**Calculated maximum atomic spin moment, change in volume per atom and gap between filled and empty levels for nitrogen-doped crystals**

The maximum atomic spin moment, change in volume per atom and gap between filled and empty levels given below were computed for 12 nitrogen-doped crystals at the r2SCAN level, with the unnamed plane-wave code used for all runs.

```json
[
  {"crystal": "Li2MnO3", "crystal structure": "C2/m", "defect": "N-doped, cell of 36 atoms", "max. spin moment of an atom (μB)": 2.480, "change in volume (%)": 0.516, "gap between filled and empty levels (eV)": 1.1},
  {"crystal": "PbO2", "crystal structure": "Pa-3", "defect": "N-doped, cell of 48 atoms", "max. spin moment of an atom (μB)": 0.889, "change in volume (%)": 0.470, "gap between filled and empty levels (eV)": 0.0},
  {"crystal": "Ga3InO6", "crystal structure": "Cm", "defect": "N-doped, cell of 30 atoms", "max. spin moment of an atom (μB)": 0.657, "change in volume (%)": 0.825, "gap between filled and empty levels (eV)": 2.2},
  {"crystal": "Ga2O3", "crystal structure": "C2/m", "defect": "N-doped, cell of 30 atoms", "max. spin moment of an atom (μB)": 0.641, "change in volume (%)": 0.820, "gap between filled and empty levels (eV)": 2.1},
  {"crystal": "CsIO3", "crystal structure": "R3m", "defect": "N-doped, cell of 45 atoms", "max. spin moment of an atom (μB)": 0.631, "change in volume (%)": 0.446, "gap between filled and empty levels (eV)": 1.3},
  {"crystal": "Sc2O3", "crystal structure": "C2/m", "defect": "N-doped, cell of 30 atoms", "max. spin moment of an atom (μB)": 0.628, "change in volume (%)": 0.653, "gap between filled and empty levels (eV)": 1.3},
  {"crystal": "HfTiO4", "crystal structure": "P2_1/m", "defect": "N-doped, cell of 24 atoms", "max. spin moment of an atom (μB)": 0.618, "change in volume (%)": 0.128, "gap between filled and empty levels (eV)": 1.3},
  {"crystal": "MgZn2O3", "crystal structure": "Pmm2", "defect": "N-doped, cell of 48 atoms", "max. spin moment of an atom (μB)": 0.585, "change in volume (%)": 0.410, "gap between filled and empty levels (eV)": 0.9},
  {"crystal": "ZnSiO3", "crystal structure": "Imm2", "defect": "N-doped, cell of 50 atoms", "max. spin moment of an atom (μB)": 0.554, "change in volume (%)": 0.392, "gap between filled and empty levels (eV)": 1.6},
  {"crystal": "Ca2PtO4", "crystal structure": "Pbam", "defect": "N-doped, cell of 28 atoms", "max. spin moment of an atom (μB)": 0.546, "change in volume (%)": 0.238, "gap between filled and empty levels (eV)": 0.9},
  {"crystal": "Zn3CdO4", "crystal structure": "P3m1", "defect": "N-doped, cell of 48 atoms", "max. spin moment of an atom (μB)": 0.365, "change in volume (%)": -0.041, "gap between filled and empty levels (eV)": 0.0},
  {"crystal": "ZnO", "crystal structure": "wurtzite", "defect": "N-doped, cell of 36 atoms", "max. spin moment of an atom (μB)": 0.347, "change in volume (%)": -0.033, "gap between filled and empty levels (eV)": 0.0}
]
```

Maximum atomic spin moment and change in volume per atom follow each other loosely: the crystals with a larger maximum atomic spin moment are mostly those with a larger change in volume per atom. A counterexample is given by N-doped Li2MnO3 and N-doped Ga3InO6. Although N-doped Li2MnO3 has the larger maximum atomic spin moment (2.480 μB against 0.657 μB), a smaller change in volume per atom is obtained for it (0.516 % against 0.825 %). Averaged over the 4 crystals that contain zinc, the change in volume per atom comes to 0.182 %, while the other crystals give a mean of 0.512 %.